Films that contain sulfur: surface energy, band gap and electron affinity from calculations

For 12 films that contain sulfur we calculated the surface energy, band gap and electron affinity with PBE in VASP, and the table collects the results.

```
crystal           crystal structure    film  surface energy (J/m²)  band gap (eV)  electron affinity (eV)
Ag2S(100)                      Cmcm   4.6 Å                   0.14            2.2                     3.4
LiGaS2(11-20)                   R3m   9.0 Å                   0.17            1.9                     4.0
Pb4TeSeS2(11-20)                R3m   8.8 Å                   0.22            1.3                     3.5
Zn5Se4S(11-20)                  R3m   4.0 Å                   0.24            2.5                     3.4
Cd2SeS(11-20)                  P3m1   8.6 Å                   0.25            1.7                     4.3
SnS2(110)                     Fd-3m   5.3 Å                   0.28            1.2                     4.8
PbSnS2(10-10)                  R-3m   6.0 Å                   0.28            0.5                     4.0
CdS(10-10)                 wurtzite  18.2 Å                   0.32            1.3                     4.7
ZnCd2S3(11-20)                 P3m1   6.1 Å                   0.35            1.9                     4.0
HfPbS3(010)                    Pnma   7.6 Å                   0.39            1.9                     4.3
ZnS(11-20)                      R3m   5.8 Å                   0.42            2.6                     3.6
BaPbSeS(11-20)                  R3m   6.8 Å                   0.52            1.2                     2.8
```

In this table there is no clear connection between the surface energy and the band gap.